For 11 crystals that contain selenium, the minimum direct gap and effective hole mass were calculated with PBE, using GPAW. The results are given in the table below. All calculations used structures that had been relaxed beforehand with rev-vdW-DF2. No calculation was needed for the mean atomic mass, since it follows from the formula.

| crystal | structure | minimum direct gap (eV) | mean atomic mass (u) | hole mass (mₑ) |
|---|---|---|---|---|
| Ge3SnSe2S2 | Pm | 1.01 | 69.83 | 0.40 |
| Ge4Se3S | Pm | 0.98 | 69.94 | 0.60 |
| GePSe3 | C2/m | 0.86 | 68.10 | 0.43 |
| Ge6Sn2Se5S3 | Pm | 0.82 | 72.76 | 0.34 |
| Ge3SnSe4 | Pm | 0.81 | 81.56 | 0.36 |
| PtSnSe3S | C2/m | 0.80 | 97.13 | 0.31 |
| PtSnP2Se6 | C2 | 0.74 | 84.96 | 2.10 |
| Sn8TeSe5S2 | Pm | 0.71 | 96.02 | 0.32 |
| ScGe2SbSe5 | P3m1 | 0.66 | 78.54 | 0.80 |
| W2Mo2Te7Se | P3m1 | 0.65 | 127.65 | 1.31 |
| Mo4Te7Se | P3m1 | 0.64 | 113.00 | 1.58 |

The minimum direct gap ranges from 0.64 eV for Mo4Te7Se to 1.01 eV for Ge3SnSe2S2. In most cases, a larger minimum direct gap goes together with a lower mean atomic mass. One exception: PtSnSe3S has a larger minimum direct gap than ScGe2SbSe5 (0.80 eV against 0.66 eV), while the mean atomic mass of PtSnSe3S is higher (97.13 u against 78.54 u).